# Calculated surface energy, ionisation energy and electron affinity for films with (100) faces that contain carbon

This table holds the surface energy, ionisation energy and electron affinity of 9 films with (100) faces that contain carbon. The numbers come from PBE calculations run in VASP.

<table>
<tr><th>crystal</th><th>crystal structure</th><th>film</th><th>surface energy (J/m²)</th><th>ionisation energy (eV)</th><th>electron affinity (eV)</th></tr>
<tr><td>SrCo2SeC(100)</td><td>I4mm</td><td>7.2 Å</td><td>0.8</td><td>3.8</td><td>3.6</td></tr>
<tr><td>Si3Pb2C5(100)</td><td>C2</td><td>15.0 Å</td><td>1.3</td><td>4.0</td><td>3.1</td></tr>
<tr><td>Si2GeC(100)</td><td>Pmn2_1</td><td>8.6 Å</td><td>1.0</td><td>4.7</td><td>4.4</td></tr>
<tr><td>Si3C(100)</td><td>Fmm2</td><td>6.8 Å</td><td>1.2</td><td>4.9</td><td>4.3</td></tr>
<tr><td>Li2CN2(100)</td><td>I4/mmm</td><td>3.7 Å</td><td>0.3</td><td>4.9</td><td>1.4</td></tr>
<tr><td>Si3Ge2C(100)</td><td>Imm2</td><td>3.6 Å</td><td>0.8</td><td>5.0</td><td>4.2</td></tr>
<tr><td>NaLiC2(100)</td><td>Imm2</td><td>6.1 Å</td><td>0.3</td><td>5.0</td><td>1.7</td></tr>
<tr><td>SnCO4(100)</td><td>I-4</td><td>7.3 Å</td><td>0.5</td><td>8.0</td><td>5.6</td></tr>
<tr><td>CO2(100)</td><td>P4_12_12</td><td>8.2 Å</td><td>-0.7</td><td>9.4</td><td>4.3</td></tr>
</table>

CO2(100) has the lowest surface energy of all entries. Si3Pb2C5(100) has the highest surface energy. Crystals with a higher ionisation energy tend to have a lower surface energy. Compare Si3C(100) (ionisation energy 4.9 eV, surface energy 1.2 J/m²) with SrCo2SeC(100) (ionisation energy 3.8 eV, surface energy 0.8 J/m²). Si3C(100) has the higher ionisation energy, yet the higher surface energy. The mean surface energy is 1.1 J/m² for the 4 crystals that contain silicon. It is 0.2 J/m² for the remaining crystals.